For 11 point defects in crystals that contain tungsten, the gap between filled and empty levels and maximum atomic spin moment were calculated with PBE, using CP2K 2026.2, and the results are collected in the following table. All structures used here had been relaxed beforehand, with PBEsol.

| crystal | crystal structure | defect | gap between filled and empty levels (eV) | max. spin moment of an atom (μB) |
|---|---|---|---|---|
| W2MoS6 | – | Mo-on-S antisite (next to 2 Mo and 1 W), sheet, cell of 27 atoms | 0.32 | 2.172 |
| Sr2NiWO6 | I4/m | Mo-doped, cell of 40 atoms | 1.06 | 1.627 |
| SrWO4 | I4_1/a | W vacancy, cell of 23 atoms | 1.89 | 1.484 |
| WO3 | ReO3 type | W vacancy, cell of 31 atoms | 0.00 | 0.869 |
| ZnCdW2O8 | P2 | H interstitial, cell of 25 atoms | 0.29 | 0.846 |
| Zr2WMoO10 | Cm | 5% N | 0.60 | 0.687 |
| W3MoO12 | P4mm | 8.33% N | 0.00 | 0.463 |
| WSeS | – | P-doped, sheet, cell of 36 atoms | 0.13 | 0.373 |
| WMoO6 | P4mm | W vacancy, cell of 31 atoms | 0.00 | 0.002 |
| MgZnW2O8 | P2 | Zn-on-W antisite (site 1 of 2), cell of 24 atoms | 0.00 | 0.000 |
| WMoSe4 | – | W vacancy, sheet, cell of 35 atoms | 0.00 | 0.000 |

On the whole, a larger maximum atomic spin moment is accompanied by a larger gap between filled and empty levels, though some exceptions occur. The trend does not hold for the W vacancy in WO3 and P-doped WSeS: although the W vacancy in WO3 has the larger maximum atomic spin moment of the two (0.869 μB against 0.373 μB), its gap between filled and empty levels of 0.00 eV is smaller than the 0.13 eV of P-doped WSeS.